## Computed outward shift of the neighbours, maximum shift of a host atom and defect formation energy of point defects in crystals that contain chromium

The table below lists the outward shift of the neighbours, maximum shift of a host atom and defect formation energy of 9 point defects in crystals that contain chromium. All values were calculated with r2SCAN in the unnamed code.

| crystal | crystal structure | defect | mean outward shift of neighbours (Å) | max. shift of a host atom (Å) | defect formation energy (eV) |
|---|---|---|---|---|---|
| MnCr2O4 | spinel | Cr vacancy, cell of 27 atoms | 0.221 | 0.302 | 5.600 |
| Cr2CdS4 | spinel | Cr vacancy, cell of 27 atoms | 0.132 | 0.162 | 5.588 |
| TaCr3Ag2S8 | R-3m | Cr vacancy, cell of 27 atoms | 0.116 | 0.254 | 4.582 |
| CrMo3N4 | P-6m2 | Cr vacancy, cell of 31 atoms | 0.064 | 0.211 | 1.234 |
| TiCrC2 | R-3m | Cr vacancy, cell of 27 atoms | 0.032 | 0.086 | 4.495 |
| NaCrS2 | R-3m | Na vacancy, cell of 27 atoms | 0.011 | 0.080 | 2.899 |
| NbCrW2P2 | P4mm | W-on-Nb antisite, cell of 24 atoms | -0.014 | 0.028 | 0.843 |
| Nb2Cr2CN | P2_1/m | Cr vacancy (next to 1 C), cell of 23 atoms | -0.024 | 0.091 | 3.103 |
| CrAl3Cd2S8 | R-3m | S vacancy (next to 3 Al and 1 Cd), cell of 27 atoms | -0.216 | 1.058 | 3.359 |

At 0.221 Å, the outward shift of the neighbours of the Cr vacancy in MnCr2O4 is the largest in the table. At the other end stands the S vacancy in CrAl3Cd2S8, with -0.216 Å. On the whole, the crystals with the larger outward shift of the neighbours are also those with the higher defect formation energy. Compare the Cr vacancy in CrMo3N4 with the S vacancy in CrAl3Cd2S8. The outward shift of the neighbours is 0.064 Å for the Cr vacancy in CrMo3N4 and -0.216 Å for the S vacancy in CrAl3Cd2S8. The defect formation energy, however, is 1.234 eV for the Cr vacancy in CrMo3N4 and 3.359 eV for the S vacancy in CrAl3Cd2S8, so it is lower for the Cr vacancy in CrMo3N4. All defects considered here carry no charge. Their energies are given for exchange of atoms with the pure elements.